# Calculated mean nearest-neighbour distance, density and formation energy for crystals of space group Cm that contain silicon

This table reports calculated mean nearest-neighbour distance, density and formation energy for 12 crystals of space group Cm that contain silicon. The calculations used r2SCAN in GPAW. The mean atomic mass is not a result of the calculations but follows directly from the chemical formula.

| crystal | mean atomic mass (u) | mean nearest-neighbour distance (Å) | density (g/cm³) | formation energy (eV/atom) |
|---|---|---|---|---|
| Pt3IrSi4 | 111.22 | 2.408 | 12.4 | -0.72 |
| W3Si4Ge2 | 89.90 | 2.607 | 10.7 | -0.14 |
| TaWSi3Ge | 86.95 | 2.640 | 10.0 | -0.25 |
| WMoSi3Ge | 72.78 | 2.599 | 8.7 | -0.27 |
| NbWSi3Ge | 72.27 | 2.643 | 8.3 | -0.29 |
| NbMo2Si5Ge | 55.32 | 2.622 | 6.5 | -0.38 |
| HfTiNb2Si8 | 53.07 | 2.513 | 5.8 | -0.47 |
| Si2Ge2SnC | 55.36 | 2.143 | 4.9 | 0.30 |
| Si5Sn2C3 | 41.39 | 2.023 | 4.3 | 0.31 |
| Si6GeSn2C3 | 42.88 | 2.076 | 4.1 | 0.37 |
| Si3GeC4 | 25.62 | 1.765 | 3.9 | 0.68 |
| SiGe | 50.36 | 2.390 | 3.9 | 0.02 |

The data show a tendency for the density to be higher in crystals whose mean nearest-neighbour distance is larger. The tendency does not hold for NbWSi3Ge relative to Pt3IrSi4: with 2.643 Å against 2.408 Å, NbWSi3Ge has the larger mean nearest-neighbour distance, but its density of 8.3 g/cm³ is lower than that of Pt3IrSi4, 12.4 g/cm³. W3Si4Ge2 and NbMo2Si5Ge have nearly the same mean nearest-neighbour distance (2.607 Å and 2.622 Å), but their density differs clearly: 10.7 g/cm³ against 6.5 g/cm³.